Here we compare band gaps for 11 crystals that contain oxygen. The values come from calculations with PBE+D3(BJ), run in Quantum ESPRESSO 7.5. Before these calculations, the crystal structures had been relaxed with another method, PBE. The calculations do not give the mean atomic mass. It follows directly from the formula.

```
crystal,structure,mean atomic mass (u),band gap (eV)
GeO2,P3_121,34.88,3.3
La2O3,P-3m1,65.16,3.8
Zn2SiSnO6,R3,37.35,1.8
SrSnO3,Imma,50.87,1.6
AuSn2SbO6,Pmm2,65.21,0.4
ZnCdO2,P4/mmm,52.45,0.0
SiGeO4,C222_1,27.45,4.3
CuO,P4_2/mmc,39.77,0.0
Ca2CuSbO4,P4/mmm,41.18,0.0
K5AuCO,R3m,52.56,0.0
LaLuO3,P3m1,72.38,4.2
```

No clear link between band gap and mean atomic mass appears here. Band gaps calculated with PBE+D3(BJ) are usually smaller than measured ones. Keep in mind one limit. These calculations cannot tell whether every crystal here can be made. Some of them exist only on paper.